### A table of electron affinity and ionisation energy for films with (11-20) faces

What follows is a table of 11 films with (11-20) faces with their electron affinity and ionisation energy, each value calculated with PBE in Quantum ESPRESSO 7.5. The crystal structures themselves had been relaxed beforehand with PBEsol.

| crystal | crystal structure | film | electron affinity (eV) | ionisation energy (eV) |
|---|---|---|---|---|
| MgZnSe2(11-20) | P3m1 | 8.2 Å | 3.6 | 6.022 |
| CsKBr2(11-20) | – | 7 Å, Cs at the surface | 1.6 | 5.410 |
| AlInAsP(11-20) | R3m | 8.1 Å | 4.0 | 5.301 |
| Al2SbAs(11-20) | R3m | 6.3 Å | 5.0 | 5.041 |
| Pb2TeSe(11-20) | R-3m | 4.4 Å | 3.4 | 4.701 |
| GeSnPCl(11-20) | R3m | 7.8 Å | 4.2 | 4.630 |
| Mg2SeS(11-20) | R-3m | 5.6 Å | 4.2 | 4.609 |
| Pb2SeS(11-20) | R-3m | 8.5 Å | 3.4 | 4.593 |
| NiTeSe(11-20) | P3m1 | 3.7 Å | 4.2 | 4.311 |
| CaMg2Bi2(11-20) | P-3m1 | 9.5 Å | 3.4 | 4.063 |
| Y2SeC(11-20) | R-3m | 7.4 Å | 2.5 | 3.311 |

Sorting the table by ionisation energy does not bring the electron affinity into any recognisable order.